## Volume per atom and density of crystals that contain fluorine

For 9 crystals that contain fluorine I calculated volume per atom and density with PET-MAD-S 1.6. The runs were done in UPET 0.3.1, and the results are in the table. The average atomic mass column is taken from the chemical formula, not computed.

```
crystal	structure	volume per atom (Å³)	density (g/cm³)	mean atomic mass (u)
KTlAs2F12	P-1	14.5	4.45	39
ScInAu2F6	Fm-3m	15.0	7.41	67
Cs2RbYF6	Fm-3m	22.3	4.12	55
KBiF6	P4_2/mcm	17.5	4.29	45
NaAlF4	Cmcm	11.8	2.95	21
Li2CuAgF4	P-3m1	10.2	5.31	33
In2F	CdI2 type	20.6	6.66	83
CaPbF4	R-3m	15.5	5.79	54
MgZnH3F	Cm	9.9	3.13	19
```

As a rule, mean atomic mass and density go up together here: a higher mean atomic mass mostly comes with a higher density. Cs2RbYF6 and Li2CuAgF4 do not fit the tendency. The mean atomic mass of Cs2RbYF6 is higher (55 u against 33 u), while its density is lower (4.12 g/cm³ against 5.31 g/cm³). Cs2RbYF6 is less dense than Li2CuAgF4 because its atoms take up more room, 22.3 Å³ against 10.2 Å³. Its atoms are heavier, but density is mean atomic mass over volume per atom, and here the volume ratio is the bigger factor. These results don't establish that all the crystals can be made. A few exist only on paper.